A comparison of silver-doped crystals that contain oxygen by maximum atomic spin moment and distance to the site's neighbours

This table contains 14 silver-doped crystals that contain oxygen together with their maximum atomic spin moment and distance to the site's neighbours. None of the values were taken from elsewhere, since I calculated all of them with PBEsol in VASP.

| crystal | crystal structure | defect | max. spin moment of an atom (μB) | mean distance to neighbours (Å) |
|---|---|---|---|---|
| HfSiO4 | F-43m | Ag-doped, cell of 24 atoms | 0.170 | 1.935 |
| Si3GeO8 | Cmmm | Ag-doped, cell of 48 atoms | 0.382 | 1.987 |
| GeO2 | I4_1/amd | Ag-doped, cell of 30 atoms | 0.332 | 2.022 |
| Mg2Ti3O8 | P6_3mc | Ag-doped, cell of 26 atoms | 0.351 | 2.112 |
| FeAl2O4 | spinel | Ag-doped, cell of 28 atoms | 3.688 | 2.124 |
| ZnSnO3 | R3c | Ag-doped, cell of 40 atoms | 0.398 | 2.178 |
| MgZn3O4 | P3m1 | Ag-doped, cell of 32 atoms | 0.299 | 2.182 |
| ZnCdO2 | R3m | Ag-doped, cell of 28 atoms | 0.276 | 2.184 |
| Be3CdO4 | Pm | Ag-doped, cell of 32 atoms | 0.309 | 2.201 |
| MgZn2CdO4 | Amm2 | Ag-doped, cell of 32 atoms | 0.288 | 2.203 |
| ZnO | wurtzite | Ag-doped, cell of 36 atoms | 0.253 | 2.204 |
| MgO | rock salt | Ag-doped, cell of 32 atoms | 0.415 | 2.234 |
| Mg3ZnO4 | Cmmm | Ag-doped, cell of 32 atoms | 0.412 | 2.244 |
| Mg3Zn2O5 | C2/m | Ag-doped, cell of 30 atoms | 0.384 | 2.259 |

The distance to the site's neighbours ranges from 1.935 Å for Ag-doped HfSiO4 to 2.259 Å for Ag-doped Mg3Zn2O5. I could not find any clear relation between the distance to the site's neighbours and the maximum atomic spin moment in this table. Averaged over the 7 crystals that contain zinc, the distance to the site's neighbours is 2.208 Å. For the remaining crystals the average is 2.088 Å.